**Crystals that contain tellurium: calculated minimum direct gaps**

Using FLEUR at the PBEsol level, we calculated the minimum direct gaps of 11 crystals that contain tellurium. The results are tabulated below. These calculations start from structures that had already been relaxed with rVV10. The mean atomic mass is derived from the formula alone and is included for reference.

| crystal | structure | minimum direct gap (eV) | mean atomic mass (u) |
|---|---|---|---|
| Mo2TeS3 | P3m1 | 0.775 | 69.3 |
| Sc4GeTe7 | P-3m1 | 1.018 | 95.5 |
| Sc2Ge2Te5 | P-3m1 | 0.838 | 97.0 |
| MoTeSe | P-6m2 | 0.482 | 100.8 |
| Y2Ge2Te5 | P-3m1 | 0.853 | 106.8 |
| MgPbTeSe | R3m | 1.744 | 109.5 |
| ZnPbTeSe | R3m | 1.129 | 119.8 |
| CdPbTeSe | R3m | 0.966 | 131.5 |
| WMoTe4 | P-6m2 | 0.829 | 131.7 |
| SnBiSbTe4 | R3m | 0.238 | 137.1 |
| WTe2 | P6_3/mmc | 0.886 | 146.3 |

Of the crystals listed, MgPbTeSe has the largest minimum direct gap (1.744 eV) and SnBiSbTe4 the smallest (0.238 eV). In this table, the mean atomic mass and the minimum direct gap show no clear relationship. The mean minimum direct gap is 1.280 eV among the 3 crystals that contain lead and 0.740 eV among the rest.